Below you find the Fermi velocity, electron mean free path at 300 K and density of 11 crystals that contain platinum. None of these values were measured. They were calculated with r2SCAN in the unnamed plane-wave code.

| crystal | mean Fermi velocity (×10⁵ m/s) | electron mean free path at 300 K (nm) | density (g/cm³) |
|---|---|---|---|
| PtRh2 (Immm) | 4.10 | 5.74 | 15.586 |
| PtIr3 (P-6m2) | 4.31 | 2.86 | 22.024 |
| Pt3Rh (Cmmm) | 3.41 | 3.85 | 19.164 |
| CuPt3 (Cu3Au type) | 4.19 | 10.53 | 18.686 |
| Ga2Pt (antifluorite) | 11.34 | 8.00 | 10.647 |
| PtRhSi (half-Heusler) | 9.30 | 29.41 | 12.200 |
| Pt2Ge (I4/mmm) | 10.90 | 23.73 | 15.427 |
| PtRu2 (CdI2 type) | 5.43 | 5.50 | 15.539 |
| AuPt2 (I4/mmm) | 3.72 | 7.37 | 20.317 |
| PdPt3 (Cmmm) | 3.32 | 5.33 | 18.939 |
| AgPt2 (I4/mmm) | 3.52 | 6.17 | 17.371 |

Which crystal has the longest electron mean free path at 300 K? The answer is PtRhSi, with 29.41 nm. The shortest electron mean free path at 300 K is found for PtIr3, with 2.86 nm. Now compare the electron mean free path at 300 K with the density. Crystals with a longer electron mean free path at 300 K mostly have a lower density. This is a tendency, not a strict rule. Not every crystal follows this trend. Compare CuPt3 with PtRu2. CuPt3 has the longer electron mean free path at 300 K of the two, 10.53 nm against 5.50 nm. Yet its density is higher, 18.686 g/cm³ against 15.539 g/cm³.